### Calculated mean nearest-neighbour distance, maximum zone-centre phonon frequency without LO shift and bulk modulus for crystals that contain silicon

Calculations with PET-OMat-S in UPET gave the mean nearest-neighbour distance, maximum zone-centre phonon frequency without LO shift and bulk modulus for 9 crystals that contain silicon, which are tabulated below.

| crystal | mean nearest-neighbour distance (Å) | max. phonon at Γ, no LO shift (cm⁻¹) | bulk modulus (GPa) |
|---|---|---|---|
| YCd2Si2 (P-3m1) | 2.7276 | 271.53 | 66 |
| NiPdSi2 (Pmm2) | 2.3841 | 373.61 | 160 |
| Co3PtSi8 (C2/m) | 2.3262 | 389.14 | 159 |
| Si7Sn5 (Cm) | 2.4858 | 445.32 | 56 |
| HfTi7Si8 (Cm) | 2.4948 | 455.57 | 145 |
| HfSiN2 (P4/mmm) | 2.2383 | 498.43 | 191 |
| SiTeO4 (Cmmm) | 1.8792 | 722.89 | 181 |
| Si4GeSnC4 (P3m1) | 1.9713 | 822.48 | 141 |
| WSiGe2O8 (Cmm2) | 1.8658 | 849.25 | 228 |

A larger mean nearest-neighbour distance was, as a rule, accompanied by a lower bulk modulus. The tendency did not hold for NiPdSi2 compared with Si4GeSnC4: with a larger mean nearest-neighbour distance (2.3841 Å against 1.9713 Å), NiPdSi2 had a higher bulk modulus, 160 GPa against 141 GPa. The bulk modulus of Si7Sn5 (56 GPa) and that of HfTi7Si8 (145 GPa) differed clearly, although their mean nearest-neighbour distance was nearly the same, at 2.4858 Å and 2.4948 Å.